The following table holds results for 6 crystals that contain calcium, namely their band gaps. These were computed with LDA (VWN) in FLEUR. The crystal structures used here were relaxed beforehand with LDA. Unlike the other columns, the mean atomic mass needs no calculation, since it is fixed by the formula alone.

```json
[
  {"crystal": "CaO", "structure": "rock salt", "mean atomic mass (u)": 28.0, "band gap (eV)": 3.45},
  {"crystal": "CaClF", "structure": "half-Heusler", "mean atomic mass (u)": 31.5, "band gap (eV)": 6.03},
  {"crystal": "CaZrO3", "structure": "P3m1", "mean atomic mass (u)": 35.9, "band gap (eV)": 3.57},
  {"crystal": "CaS", "structure": "rock salt", "mean atomic mass (u)": 36.1, "band gap (eV)": 1.99},
  {"crystal": "CaSe", "structure": "rock salt", "mean atomic mass (u)": 59.5, "band gap (eV)": 1.73},
  {"crystal": "CaTe", "structure": "rock salt", "mean atomic mass (u)": 83.8, "band gap (eV)": 1.22}
]
```

Looking at the band gap column, CaClF comes out on top with 6.03 eV and CaTe at the bottom with 1.22 eV. In this table, a larger band gap mostly goes along with a lower mean atomic mass. One exception is CaClF compared with CaO: its band gap is larger, 6.03 eV against 3.45 eV, but its mean atomic mass of 31.5 u is higher than the 28.0 u of CaO. The series CaO 3.45 eV, CaS 1.99 eV, CaSe 1.73 eV, CaTe 1.22 eV differs only in one element, taken further down the same group each time. Along it, the band gap decreases at every step. As is usual for LDA (VWN), the calculated band gaps are expected to be smaller than measured ones.